Computed values of bulk modulus, Young's modulus and density in crystals of space group Pm

Tblite 0.8.0 was used with GFN1-xTB to calculate bulk modulus, Young's modulus and density. The calculations cover 20 crystals of space group Pm. The table below gives the results. The chemical formula alone gives the mean atomic mass. It is listed for reference, not as a calculated result.

```json
[
  {"crystal": "Nb2Mo2Se5S", "mean atomic mass (u)": 80.46, "bulk modulus (GPa)": 65.1, "Young's modulus (GPa)": 99, "density (g/cm³)": 7.117},
  {"crystal": "SiGe4Sn2Pb", "mean atomic mass (u)": 95.40, "bulk modulus (GPa)": 60.8, "Young's modulus (GPa)": 58, "density (g/cm³)": 5.712},
  {"crystal": "Ga3SbAs3P", "mean atomic mass (u)": 73.33, "bulk modulus (GPa)": 65.7, "Young's modulus (GPa)": 79, "density (g/cm³)": 5.319},
  {"crystal": "In8As5P3", "mean atomic mass (u)": 86.63, "bulk modulus (GPa)": 58.0, "Young's modulus (GPa)": 48, "density (g/cm³)": 5.240},
  {"crystal": "AlGa7Sb2As6", "mean atomic mass (u)": 75.51, "bulk modulus (GPa)": 57.4, "Young's modulus (GPa)": 70, "density (g/cm³)": 5.035},
  {"crystal": "In8As3P5", "mean atomic mass (u)": 81.14, "bulk modulus (GPa)": 62.3, "Young's modulus (GPa)": 57, "density (g/cm³)": 4.974},
  {"crystal": "AlGa5SbAs5", "mean atomic mass (u)": 72.66, "bulk modulus (GPa)": 58.0, "Young's modulus (GPa)": 69, "density (g/cm³)": 4.940},
  {"crystal": "Ga4SbAs2P", "mean atomic mass (u)": 72.68, "bulk modulus (GPa)": 59.4, "Young's modulus (GPa)": 74, "density (g/cm³)": 4.876},
  {"crystal": "AlGa2BAs4", "mean atomic mass (u)": 59.62, "bulk modulus (GPa)": 73.0, "Young's modulus (GPa)": 93, "density (g/cm³)": 4.872},
  {"crystal": "Ga5InSbAs2P3", "mean atomic mass (u)": 69.00, "bulk modulus (GPa)": 65.3, "Young's modulus (GPa)": 80, "density (g/cm³)": 4.743},
  {"crystal": "In6AsP5", "mean atomic mass (u)": 76.56, "bulk modulus (GPa)": 65.3, "Young's modulus (GPa)": 56, "density (g/cm³)": 4.735},
  {"crystal": "TaSi5C6", "mean atomic mass (u)": 32.79, "bulk modulus (GPa)": 188.6, "Young's modulus (GPa)": 254, "density (g/cm³)": 4.649},
  {"crystal": "AlGa3SbAs2P", "mean atomic mass (u)": 67.34, "bulk modulus (GPa)": 61.5, "Young's modulus (GPa)": 75, "density (g/cm³)": 4.637},
  {"crystal": "Ga8As3P5", "mean atomic mass (u)": 58.59, "bulk modulus (GPa)": 64.5, "Young's modulus (GPa)": 88, "density (g/cm³)": 4.229},
  {"crystal": "Al2Ga2SbAsP2", "mean atomic mass (u)": 56.51, "bulk modulus (GPa)": 66.1, "Young's modulus (GPa)": 80, "density (g/cm³)": 4.048},
  {"crystal": "Si10GeSn4C", "mean atomic mass (u)": 52.52, "bulk modulus (GPa)": 68.6, "Young's modulus (GPa)": 79, "density (g/cm³)": 3.994},
  {"crystal": "Si5SnC6", "mean atomic mass (u)": 27.60, "bulk modulus (GPa)": 196.9, "Young's modulus (GPa)": 308, "density (g/cm³)": 3.970},
  {"crystal": "ZrSi4GeN8", "mean atomic mass (u)": 27.73, "bulk modulus (GPa)": 126.2, "Young's modulus (GPa)": 130, "density (g/cm³)": 3.848},
  {"crystal": "Al4Ga3InAs2P6", "mean atomic mass (u)": 47.98, "bulk modulus (GPa)": 68.2, "Young's modulus (GPa)": 82, "density (g/cm³)": 3.552},
  {"crystal": "Al8As3P5", "mean atomic mass (u)": 37.22, "bulk modulus (GPa)": 69.0, "Young's modulus (GPa)": 88, "density (g/cm³)": 2.885}
]
```

As a rule, the bulk modulus is lower in crystals whose mean atomic mass is higher. The tendency does not hold for every pair. For Nb2Mo2Se5S, the mean atomic mass is higher than for AlGa5SbAs5 (80.46 u and 72.66 u), but the bulk modulus is higher (65.1 GPa and 58.0 GPa).